**Calculated density, formation energy and mean nearest-neighbour distance for crystals of space group Cm**

Calculated with r2SCAN in VASP 6.6.1: density, formation energy and mean nearest-neighbour distance of 12 crystals of space group Cm. Mean atomic mass is a property of the formula, not a result of these runs.

| crystal | mean atomic mass (u) | density (g/cm³) | formation energy (eV/atom) | mean nearest-neighbour distance (Å) |
|---|---|---|---|---|
| GePb6C | 165.98 | 9.440 | 0.384 | 2.563 |
| Cd2Hg2Te3Se | 135.97 | 6.664 | -0.390 | 2.757 |
| ScHfVW2Mo | 123.00 | 11.551 | -0.031 | 2.792 |
| GaIn5Sb5As | 110.63 | 5.564 | -0.236 | 2.734 |
| MgZnCd2Te4 | 103.11 | 5.168 | -0.675 | 2.736 |
| Au4AsP5 | 101.77 | 8.613 | -0.166 | 2.276 |
| Zn3CdHg2Se6 | 98.63 | 6.320 | -0.596 | 2.507 |
| AlGa3InSb4As | 91.29 | 5.276 | -0.269 | 2.603 |
| In4SbAsP2 | 89.74 | 5.200 | -0.307 | 2.604 |
| TaNb3As2P2 | 83.93 | 8.345 | -0.911 | 2.557 |
| Ba3SrCu4O8 | 55.11 | 5.727 | -1.889 | 2.061 |
| Li4Nb4SO7 | 33.96 | 5.435 | -2.447 | 2.101 |

Sorting by formation energy brings out a trend. A higher formation energy generally means a higher mean atomic mass. Against the trend, Au4AsP5 has a higher formation energy than Cd2Hg2Te3Se, -0.166 eV/atom against -0.390 eV/atom, and a mean atomic mass that is lower, 101.77 u against 135.97 u. Of all entries, GePb6C shows the highest formation energy (0.384 eV/atom) and Li4Nb4SO7 the lowest (-2.447 eV/atom).